The table lists effective hole mass, density and mean nearest-neighbour distance for 12 crystals that contain boron. All values were calculated with PBEsol in GPAW.

| crystal | structure | hole mass (mₑ) | density (g/cm³) | mean nearest-neighbour distance (Å) |
|---|---|---|---|---|
| AlBAs2 | P-4m2 | 0.217 | 4.32 | 2.22 |
| Sc3BN4 | Pm | 0.927 | 3.51 | 1.83 |
| BAs | wurtzite | 0.297 | 5.24 | 2.06 |
| Al2B3As5 | Cm | 0.252 | 4.51 | 2.15 |
| AlB3As4 | P-43m | 0.222 | 4.69 | 2.16 |
| LuBSe3 | R-3c | 0.446 | 5.95 | 2.11 |
| GaBSbAs | R3m | 0.148 | 5.65 | 2.22 |
| B3Sb2As | P3m1 | 0.217 | 5.95 | 2.16 |
| Al2BN3 | P3m1 | 0.826 | 3.27 | 1.72 |
| GaCu2BSe4 | I-4 | 0.339 | 5.69 | 2.20 |
| B2CS | R3m | 0.409 | 3.07 | 1.68 |
| AlB2N3 | Cmc2_1 | 0.686 | 3.49 | 1.63 |

Mean nearest-neighbour distance and effective hole mass tend to move in opposite directions. A larger mean nearest-neighbour distance usually comes with a smaller effective hole mass. Sc3BN4 and B2CS go against this. Sc3BN4 has the larger mean nearest-neighbour distance (1.83 Å against 1.68 Å), yet its effective hole mass is larger: 0.927 mₑ against 0.409 mₑ. Averaged over the 3 crystals that contain nitrogen, the effective hole mass comes to 0.813 mₑ. Over the others it comes to 0.283 mₑ.